# Table of point defects in crystals that contain aluminium with their defect formation energy and outward shift of the neighbours

Here we compare 8 point defects in crystals that contain aluminium by their defect formation energy and outward shift of the neighbours. All values come from calculations with MACE-MPA-0 in MACE 0.3.16.

\begin{tabular}{lrrrr}
\hline
crystal & crystal structure & defect & defect formation energy (eV) & mean outward shift of neighbours (Å) \\
\hline
AlIn2N3 & Cmc2\_1 & Al vacancy, cell of 23 atoms & 8.2 & 0.23 \\
YScAl2N4 & R-3m & Al vacancy, cell of 31 atoms & 6.0 & 0.14 \\
ScAl2InO6 & R3 & In-on-Al antisite (site 2 of 2), cell of 40 atoms & 4.5 & 0.17 \\
Al7AsP6 & Cm & P vacancy (site 4 of 6), cell of 41 atoms & 3.5 & -0.33 \\
AlGa2InO6 & R3 & Ga-on-Al antisite, cell of 40 atoms & 3.0 & 0.06 \\
Al7Ni & C2/m & Al vacancy (next to 11 Al and 1 Ni), cell of 31 atoms & 0.2 & -0.06 \\
LaYAl2O6 & Imm2 & Y-on-La antisite, cell of 60 atoms & 0.2 & -0.04 \\
Al2InP3 & Imm2 & Al-on-In antisite, cell of 30 atoms & -0.7 & -0.14 \\
\hline
\end{tabular}

As a rule, the defect formation energy is higher where the outward shift of the neighbours is larger. Compare the Y-on-La antisite in LaYAl2O6 with the P vacancy in Al7AsP6: the outward shift of the neighbours is -0.04 Å for the Y-on-La antisite in LaYAl2O6 and -0.33 Å for the P vacancy in Al7AsP6, while the defect formation energy is 0.2 eV and 3.5 eV. So the crystal with the larger outward shift of the neighbours here has the lower defect formation energy. Of all entries, the Al vacancy in AlIn2N3 has the highest defect formation energy, at 8.2 eV, and the Al-on-In antisite in Al2InP3 the lowest defect formation energy, at -0.7 eV.